Lattice parameter a and minimum direct gap for a set of crystals with the half-Heusler structure

The values of lattice parameter a and minimum direct gap in this table are calculated, not measured. They come from LDA runs in ABINIT for 9 crystals with the half-Heusler structure.

| crystal | a (Å) | minimum direct gap (eV) |
|---|---|---|
| YNiBi | 6.328 | 0.9 |
| YNiSb | 6.212 | 1.3 |
| TaInPt | 6.139 | 1.0 |
| NbFeBi | 5.966 | 1.3 |
| LiCdP | 5.964 | 0.7 |
| TaRuAs | 5.864 | 1.1 |
| NbFeSb | 5.847 | 1.2 |
| NbFeAs | 5.593 | 1.3 |
| VCoSi | 5.316 | 0.9 |

No clear link between minimum direct gap and lattice parameter a appears here. Of all entries, YNiBi shows the largest lattice parameter a (6.328 Å). The smallest lattice parameter a belongs to VCoSi (5.316 Å). Along NbFeAs 5.593 Å, NbFeSb 5.847 Å, NbFeBi 5.966 Å, only one element changes, each time to the next one down its group. The lattice parameter a grows with each step.